**Defect formation energy and outward shift of the neighbours for a set of point defects in crystals that contain indium**

PBE calculations performed in the unnamed plane-wave code provide the defect formation energy and outward shift of the neighbours of the 17 point defects in crystals that contain indium collected here.

| crystal | crystal structure | defect | defect formation energy (eV) | mean outward shift of neighbours (Å) |
|---|---|---|---|---|
| Y2ScInN4 | I4/mmm | In vacancy, cell of 31 atoms | 3.7 | 0.14 |
| Sc4In3N7 | C2/m | In-on-Sc antisite (site 1 of 2), cell of 28 atoms | 4.4 | 0.05 |
| GaInSbP | R3m | In vacancy, cell of 27 atoms | 0.7 | -0.48 |
| ScAlIn2O4 | P-3m1 | Al-on-Sc antisite, cell of 32 atoms | 1.3 | -0.12 |
| Al3InO6 | R3 | O vacancy (4-fold site), cell of 39 atoms | 4.5 | -0.05 |
| In4Sb3As | P-43m | As-on-Sb antisite, cell of 32 atoms | -0.2 | -0.14 |
| AlIn3P4 | P-43m | P-on-In antisite, cell of 32 atoms | 2.2 | -0.11 |
| Al3GaIn2P6 | Cm | Al vacancy (site 2 of 2), cell of 35 atoms | 4.9 | -0.02 |
| AlInHgSe2S2 | C2 | In vacancy, cell of 34 atoms | 3.3 | -0.58 |
| GaInAsP | C222 | In-on-Ga antisite, −2.4% biaxial strain in the (110) plane, cell of 32 atoms | 0.4 | 0.13 |
| La4InGe4Sn | P4/m | Sn-on-Ge antisite, cell of 30 atoms | 0.4 | 0.09 |
| Ga3InAs4 | Amm2 | As vacancy (next to 4 Ga), cell of 31 atoms | 3.1 | 0.03 |
| Al3In3Sb2AsP3 | Pmm2 | P vacancy (next to 3 Al and 1 In), cell of 47 atoms | 2.6 | -0.44 |
| KIn9Co2 | P6/mmm | In vacancy (10-fold site), cell of 23 atoms | 1.1 | -0.05 |
| Al2In2As3P | Fmm2 | P-on-Al antisite, cell of 40 atoms | 2.6 | 0.04 |
| InBO3 | R-3c | O vacancy, cell of 39 atoms | 5.3 | -0.07 |
| AlInAsP | R3m | As vacancy (next to 3 Al and 1 In), cell of 31 atoms | 3.5 | -0.10 |

The In vacancy in Y2ScInN4 and the In vacancy in AlInHgSe2S2 mark the two ends of the outward shift of the neighbours range, at 0.14 Å and -0.58 Å respectively. The defect formation energy shows no systematic dependence on the outward shift of the neighbours for these crystals.

Only neutral defects are treated, and their energies assume that atoms are exchanged with the pure elements.